# Computed electron affinity and band gap: films that contain silver

Listed below are 8 films that contain silver together with their electron affinity and band gap. All values were calculated with HSE06@PBE using GPAW. All structures had been relaxed beforehand, with PBEsol.

```
crystal,crystal structure,film,electron affinity (eV),band gap (eV)
Ag3PS4(100),Pmn2_1,7.5 Å,3.217,3.26
AlAgSe2(110),I-42d,6.3 Å,4.370,2.13
AgHF2(11-20),R-3m,5.5 Å,3.468,4.05
Na2In3AgS6(010),C2/m,17.0 Å,3.436,2.16
AgAsO2(001),C2,18.9 Å,2.602,3.48
AgAuS(100),Cmcm,8.9 Å,4.201,1.81
TaAgS3(001),Pnma,18.4 Å,4.862,1.42
AgGaS2(110),I-42d,16.0 Å,4.091,2.59
```

Crystals with a larger electron affinity tend to have a smaller band gap. AgHF2(11-20) and Ag3PS4(100) go against this. Although the electron affinity of AgHF2(11-20) (3.468 eV) is larger than that of Ag3PS4(100) (3.217 eV), a larger band gap is obtained for AgHF2(11-20): 4.05 eV against 3.26 eV. Among the listed crystals, the electron affinity is largest for TaAgS3(001), at 4.862 eV, and smallest for AgAsO2(001), at 2.602 eV.